Below are the Poisson's ratio, Debye temperature and Young's modulus of 19 crystals that contain arsenic, all calculated with GFN1-xTB using tblite.

| crystal | Poisson's ratio | elastic Debye temperature (K) | Young's modulus (GPa) |
|---|---|---|---|
| GaIn3AsN3 (Cm) | 0.398 | 197 | 40 |
| Ga2InAs3 (P3m1) | 0.325 | 239 | 62 |
| Ga4SbAs3 (Pmm2) | 0.294 | 259 | 70 |
| GaInAsP (Pmm2) | 0.329 | 261 | 67 |
| Ga5SbAs4 (Cm) | 0.286 | 265 | 72 |
| AlGa4InAs5P (Cm) | 0.304 | 279 | 73 |
| Ga5InAs3P3 (Cm) | 0.284 | 311 | 85 |
| Ga2AsP (R3m) | 0.273 | 321 | 86 |
| Al3Ga2As4P (R3m) | 0.289 | 325 | 79 |
| Al5As4P (Imm2) | 0.307 | 346 | 78 |
| Al4As3P (Pmm2) | 0.307 | 353 | 80 |
| Al2Ga3As2P3 (R3m) | 0.275 | 356 | 87 |
| Al7SbAs2P4 (Cm) | 0.301 | 377 | 83 |
| Al2AsP (Pm) | 0.292 | 392 | 86 |
| Al3AsP2 (I-4m2) | 0.284 | 420 | 89 |
| Al5AsP4 (I-4) | 0.277 | 448 | 93 |
| Al8AsP7 (P3m1) | 0.276 | 459 | 93 |
| B4SbAs2P (R3m) | 0.195 | 641 | 274 |
| B6SbAsP4 (C222) | 0.185 | 759 | 288 |

Where the Young's modulus is higher, the Debye temperature is mostly higher too. An exception to this is Ga5InAs3P3. Its Young's modulus (85 GPa) is higher than that of Al5As4P (78 GPa), yet its Debye temperature (311 K) is lower than the 346 K of Al5As4P. Ga2AsP and Al4As3P likewise do not follow the tendency. With 86 GPa against 80 GPa, Ga2AsP has the higher Young's modulus, while its Debye temperature, 321 K, is lower than the 353 K of Al4As3P. The Young's modulus is highest for B6SbAsP4 (288 GPa) and lowest for GaIn3AsN3 (40 GPa). For the crystals that contain antimony, 5 in all, the mean Young's modulus comes to 157 GPa, against 78 GPa for the remaining ones.